**Volume per atom and density of crystals of space group I4mm**

Below you will find 15 crystals of space group I4mm with their volume per atom and density, all of them computed with PET-OMat-S in UPET.

| crystal | volume per atom (Å³) | density (g/cm³) |
|---|---|---|
| ZrTi3CrN5 | 10.10 | 5.87 |
| Sc3AlInN5 | 11.36 | 5.07 |
| CaLa3In4 | 30.41 | 6.25 |
| Al2NiAgRu | 13.92 | 7.67 |
| Hf2TiCN2 | 11.38 | 10.82 |
| NaYVO4 | 12.19 | 4.41 |
| ScVHg | 19.17 | 8.56 |
| LaBC | 18.69 | 4.79 |
| CoNiPt | 12.59 | 13.74 |
| SrHfCuO4 | 12.63 | 7.39 |
| EuGaNi2Si | 16.57 | 7.36 |
| CeCo2GeSn | 18.33 | 8.14 |
| Sr4H4Br3Cl | 21.85 | 3.99 |
| HfTiAg | 19.08 | 9.70 |
| AlCoAg | 13.98 | 7.67 |

- The volume per atom ranges from 10.10 Å³ for ZrTi3CrN5 to 30.41 Å³ for CaLa3In4.
- Comparing the density with the volume per atom, there is no clear relation between them for this set of crystals.
- The density is the mean atomic mass divided by the volume per atom. With the mass in u and the volume in Å³, multiplying by 1.6605 gives g/cm³.
- The 3 crystals that contain nitrogen have a mean volume per atom of 10.95 Å³, the others one of 17.45 Å³.

One limitation is that calculations of this kind can't tell whether all these crystals can be made. Some of them have only been described on paper.